**Calculated degree of spin polarisation near the Fermi level and mean nearest-neighbour distance of crystals that contain vanadium**

For 8 crystals that contain vanadium, the degree of spin polarisation near the Fermi level and mean nearest-neighbour distance given here were obtained from PBEsol calculations carried out with VASP.

| crystal | structure | degree of spin polarisation (%) | mean nearest-neighbour distance (Å) |
|---|---|---|---|
| Ba2NbVO6 | P4/mmm | 38.93 | 2.15 |
| V2SO2 | I4_1md | 23.52 | 1.95 |
| LiScVS4 | P2/m | 91.92 | 2.42 |
| VBiTe4 | C2/m | 42.15 | 2.90 |
| VGaO3 | R3c | 100.00 | 1.93 |
| La2VFeO6 | P4/mmm | 4.49 | 2.06 |
| Y2V2AlSb | Amm2 | 2.01 | 2.77 |
| V2InAgO6 | P4/mmm | 4.72 | 2.03 |

At one end of the range stands VBiTe4, whose mean nearest-neighbour distance of 2.90 Å is the largest in the table, and at the other end VGaO3, with 1.93 Å. No evident connection between the mean nearest-neighbour distance and the degree of spin polarisation near the Fermi level emerges from these data. V2SO2 and VGaO3 have nearly the same mean nearest-neighbour distance, 1.95 Å and 1.93 Å, but clearly different values of the degree of spin polarisation near the Fermi level, 23.52 % and 100.00 %.